**Calculated densities of states near the Fermi level for crystals with the Heusler structure**

Table of densities of states near the Fermi level, calculated with LDA in FLEUR, covering 10 crystals with the Heusler structure. The mean atomic mass is not a calculated result but follows from the formula.

\begin{tabular}{lrr}
\hline
crystal & mean atomic mass (u) & DOS within 0.2 eV of the Fermi level (states/eV per atom) \\
\hline
Mg2AgAu & 88.36 & 0.3 \\
AlCo2Mo & 60.20 & 1.2 \\
AlFe2Mo & 58.66 & 1.0 \\
AlOs2Mo & 125.85 & 0.6 \\
TiAlNi2 & 48.06 & 0.8 \\
AlNi2Mo & 60.08 & 0.8 \\
MnCrGe2 & 63.05 & 0.9 \\
TiAlRu2 & 69.25 & 0.9 \\
TiAlMo2 & 66.69 & 1.4 \\
TiAlW2 & 110.63 & 1.4 \\
\hline
\end{tabular}

Plotted against the density of states near the Fermi level, the mean atomic mass would show no clear pattern for these entries. The 4 crystals that contain titanium have a mean density of states near the Fermi level of 1.1 states/eV per atom, the others one of 0.8 states/eV per atom.